A survey of density, band gap and mean nearest-neighbour distance in crystals that contain phosphorus

Calculations with HSE12s in VASP 6.6.1 supplied the density, band gap and mean nearest-neighbour distance for the 6 crystals that contain phosphorus listed here.

| crystal | structure | density (g/cm³) | band gap (eV) | mean nearest-neighbour distance (Å) |
|---|---|---|---|---|
| GaP | rock salt | 5.03 | 0.000 | 2.5525 |
| Zn2GeSnP4 | I-4 | 4.33 | 2.001 | 2.3694 |
| ZnBeGeSnP4 | I-4 | 4.06 | 1.750 | 2.2814 |
| TiP | rock salt | 4.37 | 0.000 | 2.4649 |
| ScP | rock salt | 3.36 | 0.000 | 2.6572 |
| Be2GeSnP4 | I-4 | 3.76 | 1.629 | 2.2304 |

The table points to an inverse tendency: the band gap mostly declines as the mean nearest-neighbour distance grows. The trend fails for Zn2GeSnP4 against Be2GeSnP4: Zn2GeSnP4 leads in mean nearest-neighbour distance (2.3694 Å against 2.2304 Å), but its band gap is larger (2.001 eV against 1.629 eV). Among these crystals, ScP has the largest mean nearest-neighbour distance, at 2.6572 Å, and Be2GeSnP4 the smallest, at 2.2304 Å.